Crystals of space group Pm-3: elastic constant C11, shear modulus and elastic constant C44

Each row holds one of 11 crystals of space group Pm-3, with its elastic constant C11, shear modulus and elastic constant C44 as calculated by PET-MAD-S 1.6 in UPET 0.3.1.

| crystal | C11 (GPa) | shear modulus (GPa) | C44 (GPa) |
|---|---|---|---|
| IrW7 | 475.9 | 123 | 101.8 |
| IrMo7 | 418.7 | 99 | 73.3 |
| AlMo6Ge | 393.7 | 125 | 108.4 |
| AlGaMo6 | 390.4 | 119 | 99.4 |
| AlMo6Sn | 388.2 | 118 | 101.0 |
| Ta7Ir | 299.7 | 77 | 67.0 |
| Nb6BiSb | 280.0 | 82 | 71.6 |
| Nb6AlAs | 239.4 | 64 | 57.0 |
| Nb6AlPb | 227.6 | 62 | 57.3 |
| Ti6AuIr | 219.9 | 50 | 42.4 |
| Nb6AlIn | 201.0 | 45 | 42.1 |

AlMo6Ge has the highest shear modulus in the table, at 125 GPa, and Nb6AlIn has the lowest, at 45 GPa. The data show a tendency for the elastic constant C44 to follow the shear modulus, so crystals with a higher shear modulus mostly show a higher elastic constant C44. The tendency does not hold for AlGaMo6 and AlMo6Sn. Although AlGaMo6 has a higher shear modulus (119 GPa, against 118 GPa for AlMo6Sn), its elastic constant C44 of 99.4 GPa is lower than the 101.0 GPa of AlMo6Sn. The mean shear modulus is 115 GPa among the 4 crystals that contain molybdenum and 72 GPa among the others.